Below are the formation energy, mean nearest-neighbour distance and density of 12 crystals of two elements. They come from PET-MAD-S 1.6 calculations in UPET 0.3.1. Unlike the other columns, the mean atomic mass needs no calculation. The formula gives it.

\begin{tabular}{lrrrr}
\hline
crystal & formation energy (eV/atom) & mean nearest-neighbour distance (Å) & mean atomic mass (u) & density (g/cm³) \\
\hline
SiC (WC type) & 1.0708 & 2.06 & 20.05 & 3.8 \\
ZrS2 (P2\_1/c) & -1.7659 & 2.54 & 51.78 & 4.1 \\
SiSn3 (P-6m2) & 0.1144 & 2.65 & 96.05 & 5.1 \\
VP (NiAs type) & -0.8998 & 2.38 & 40.96 & 5.1 \\
Sn7C (P3m1) & 0.4842 & 2.60 & 105.37 & 5.7 \\
MoN (P6\_3mc) & -0.5386 & 2.16 & 54.98 & 9.1 \\
InAg3 (Fm-3m) & -0.0191 & 2.89 & 109.61 & 9.8 \\
AgMo4 (Fmmm) & 0.2090 & 2.69 & 98.33 & 10.1 \\
AuBi4 (Ccce) & 0.0764 & 2.97 & 206.58 & 11.5 \\
WP (NiAs type) & -0.3541 & 2.46 & 107.41 & 12.3 \\
LaAu3 (P6\_3/mmc) & -0.6945 & 3.00 & 182.45 & 13.4 \\
GaPt3 (Cu3Au type) & -0.4655 & 2.76 & 163.74 & 18.2 \\
\hline
\end{tabular}

- Crystals with a larger mean nearest-neighbour distance tend to have a higher mean atomic mass.
- SiSn3 and WP go against this trend. The mean nearest-neighbour distance of SiSn3 is larger (2.65 Å against 2.46 Å). Yet its mean atomic mass is lower: 96.05 u against 107.41 u.
- The largest mean nearest-neighbour distance in the table belongs to LaAu3 (3.00 Å). The smallest mean nearest-neighbour distance belongs to SiC (2.06 Å).